### Longitudinal speed of sound and Debye temperature of crystals that contain tellurium

The following values of longitudinal speed of sound and Debye temperature were obtained by calculation for 17 crystals that contain tellurium. All calculations used Stillinger-Weber as implemented in LAMMPS.

| crystal | structure | longitudinal speed of sound (km/s) | elastic Debye temperature (K) |
|---|---|---|---|
| Cd2Hg3Te3Se2 | Imm2 | 3.1 | 169.7 |
| HgZnTe2 | P3m1 | 3.2 | 166.5 |
| Cd5HgTe6 | P3m1 | 3.3 | 179.2 |
| ZnCd3HgTe5 | Cm | 3.3 | 180.1 |
| Hg6TeS5 | C2 | 3.4 | 188.1 |
| Zn3HgTe3S | Pmm2 | 3.7 | 205.7 |
| Cd8Te4Se3S | P3m1 | 3.8 | 221.0 |
| Zn2Cd2Te3Se | P3m1 | 3.8 | 213.3 |
| Cd6TeSe3S2 | P2 | 3.8 | 204.3 |
| Zn3HgTe2Se2 | Pm | 4.0 | 226.3 |
| Zn2Cd2Te2SeS | Pmm2 | 4.2 | 247.2 |
| Zn4TeSe3 | Pmm2 | 4.6 | 281.5 |
| Zn4Te2SeS | C2 | 4.9 | 286.3 |
| Zn6Cd6TeSe2S9 | P31m | 5.0 | 321.8 |
| Zn6TeSe3S2 | P3m1 | 5.1 | 306.6 |
| Zn4TeSeS2 | Pmm2 | 5.1 | 293.3 |
| Zn5TeSeS3 | Imm2 | 5.1 | 292.6 |

A higher longitudinal speed of sound mostly goes together with a higher Debye temperature in this table. Compared with Zn6Cd6TeSe2S9, Zn4TeSeS2 has a higher longitudinal speed of sound, 5.1 km/s against 5.0 km/s. Its Debye temperature, however, is lower: 293.3 K against 321.8 K. Of the crystals listed, 7 contain mercury. Their mean longitudinal speed of sound is 3.4 km/s, while that of the others is 4.5 km/s.